# Comparison of crystals of two elements by densities of states near the Fermi level

The table lists densities of states near the Fermi level for 10 crystals of two elements, calculated with optB86b-vdW in VASP 6.6.1. A prior relaxation with PBEsol supplies the structures used here. The mean atomic mass is not a calculated result. It follows from the formula.

```
crystal    structure  DOS within 0.2 eV of the Fermi level (states/eV per atom)  mean atomic mass (u)
VPb2          P6_222                                                        0.8                 155.1
PdSe       rock salt                                                        0.6                  92.7
ZrMo2    cubic Laves                                                        0.6                  94.4
Cu2Pt            R32                                                        0.5                 107.4
IrO2          rutile                                                        0.5                  74.7
Ti2N        I4_1/amd                                                        0.4                  36.6
InPd       CsCl type                                                        0.4                 110.6
In3Ni2         P-3m1                                                        0.3                  92.4
SiC             Ama2                                                        0.2                  20.0
Li3Ga2          R-3m                                                        0.2                  32.1
```

The crystals PdSe and In3Ni2 have nearly the same mean atomic mass, 92.7 u and 92.4 u, but clearly different densities of states near the Fermi level, 0.6 states/eV per atom and 0.3 states/eV per atom. As a rule, where the mean atomic mass is higher, the density of states near the Fermi level is higher too. Compare InPd with PdSe: the mean atomic mass of InPd is higher at 110.6 u (against 92.7 u), but its density of states near the Fermi level of 0.4 states/eV per atom is lower than the 0.6 states/eV per atom of PdSe.